Results for crystals that contain fluorine: Debye temperature, volume per atom and density

The table lists the Debye temperature, volume per atom and density of 21 crystals that contain fluorine, all calculated with PET-OMat-S in UPET.

| crystal | elastic Debye temperature (K) | volume per atom (Å³) | density (g/cm³) |
|---|---|---|---|
| K3SF (Pm-3m) | 290.96 | 26.46 | 2.11 |
| Cs2SiF6 (Fm-3m) | 156.62 | 20.60 | 3.65 |
| Cs2NaYF6 (Fm-3m) | 244.52 | 19.41 | 4.21 |
| Mg2ScSe3F (P-6m2) | 359.18 | 18.81 | 4.41 |
| CaTlF3 (cubic perovskite) | 262.68 | 18.37 | 5.45 |
| RbKCd2F6 (Fm-3m) | 288.11 | 18.05 | 4.26 |
| Cs4Ni3HgF12 (R-3m) | 223.97 | 17.87 | 5.28 |
| CaMnF6 (Fm-3m) | 417.03 | 17.27 | 2.51 |
| Cs2ZrNi3F12 (R-3m) | 317.99 | 17.09 | 4.11 |
| WMoN3F3 (Cm) | 393.39 | 16.06 | 4.90 |
| KPdF3 (cubic perovskite) | 300.67 | 15.90 | 4.23 |
| K2SiF6 (Fm-3m) | 243.15 | 15.65 | 2.60 |
| KMnF3 (cubic perovskite) | 393.99 | 15.49 | 3.24 |
| TiCoF6 (P4/mmm) | 441.69 | 15.40 | 2.98 |
| K2CoAgF6 (Fm-3m) | 258.50 | 15.38 | 3.88 |
| MgMnF6 (Fm-3m) | 515.12 | 14.14 | 2.84 |
| KNiF3 (cubic perovskite) | 447.38 | 13.46 | 3.82 |
| Mn3ZnF8 (P-42m) | 315.24 | 12.14 | 4.36 |
| CoF2 (rutile) | 416.57 | 12.11 | 4.43 |
| NiF2 (rutile) | 462.16 | 11.51 | 4.65 |
| NiF2 (P4_2/mnm) | 462.17 | 11.51 | 4.65 |

The Debye temperature spans from 156.62 K for Cs2SiF6 to 515.12 K for MgMnF6. As the Debye temperature grows, the volume per atom tends to fall, though not in every case. An exception appears between Mg2ScSe3F (Debye temperature 359.18 K, volume per atom 18.81 Å³) and K2SiF6 (Debye temperature 243.15 K, volume per atom 15.65 Å³). The Debye temperature is higher for Mg2ScSe3F, but its volume per atom is larger. The comparison of CaMnF6 with K2CoAgF6 gives one more exception. With 417.03 K, the Debye temperature of CaMnF6 is higher than the 258.50 K of K2CoAgF6, but the volume per atom of CaMnF6 is larger, 17.27 Å³ against 15.38 Å³. The Debye temperature barely separates K3SF (290.96 K) from RbKCd2F6 (288.11 K), while the volume per atom does: 26.46 Å³ against 18.05 Å³.